## Ionisation energy, electron affinity and minimum direct gap computed for films with (001) faces

This entry recorded the ionisation energy, electron affinity and minimum direct gap of 7 films with (001) faces. All values were calculated at the PBE+D3(BJ) level with SIESTA 5.4.2. The geometries used here came from an earlier relaxation with PBEsol.

```
crystal	crystal structure	film	ionisation energy (eV)	electron affinity (eV)	minimum direct gap (eV)
BaSeS3(001)	P2_1/m	20.4 Å	4.6	3.7	0.923
MgSn2O5(001)	Cmcm	5.1 Å	5.7	5.5	0.253
ZnSb2O6(001)	P4_2/mnm	18.7 Å	6.8	6.2	0.625
ZnSnO3(001)	C2/m	5.9 Å	7.4	5.3	2.096
Si3GeO8(001)	Immm	9.1 Å	7.5	5.3	2.198
SiO2(001)	P4_12_12	5.3 Å	7.7	4.2	3.565
GeO2(001)	P4_12_12	5.4 Å	7.9	5.6	2.335
```

The highest ionisation energy was calculated for GeO2(001), at 7.9 eV, and the lowest ionisation energy for BaSeS3(001), at 4.6 eV. A higher ionisation energy mostly went together with a larger minimum direct gap. Compared with BaSeS3(001), MgSn2O5(001) had a higher ionisation energy, 5.7 eV against 4.6 eV, but a smaller minimum direct gap, 0.253 eV against 0.923 eV, contrary to the tendency.